### Computed lattice thermal conductivity at 300 K and mean nearest-neighbour distance: crystals of space group P3m1 that contain arsenic

This page collects calculated lattice thermal conductivity at 300 K and mean nearest-neighbour distance for 9 crystals of space group P3m1 that contain arsenic. The calculations were carried out in UPET at the PET-OMat-S level.

```
crystal     lattice thermal conductivity at 300 K (W/(m K))  mean nearest-neighbour distance (Å)
GaIn3As4                                                 12                                2.610
AlGaInAs3                                                16                                2.529
AlIn5As3P3                                               19                                2.570
Al4Sb3As                                                 23                                2.615
Al5InAs6                                                 23                                2.498
Al2In2AsP3                                               29                                2.473
Al2GaAs3                                                 36                                2.483
GaAl3As4                                                 37                                2.482
Ga8AsN7                                                  39                                2.007
```

Among the listed crystals, the mean nearest-neighbour distance is largest for Al4Sb3As, at 2.615 Å, and smallest for Ga8AsN7, at 2.007 Å. When the crystals are compared by lattice thermal conductivity at 300 K, those with the higher values are mostly found to have a smaller mean nearest-neighbour distance. Al4Sb3As and AlGaInAs3 go against this. Although the lattice thermal conductivity at 300 K of Al4Sb3As (23 W/(m K)) is higher than that of AlGaInAs3 (16 W/(m K)), a larger mean nearest-neighbour distance is obtained for Al4Sb3As: 2.615 Å against 2.529 Å.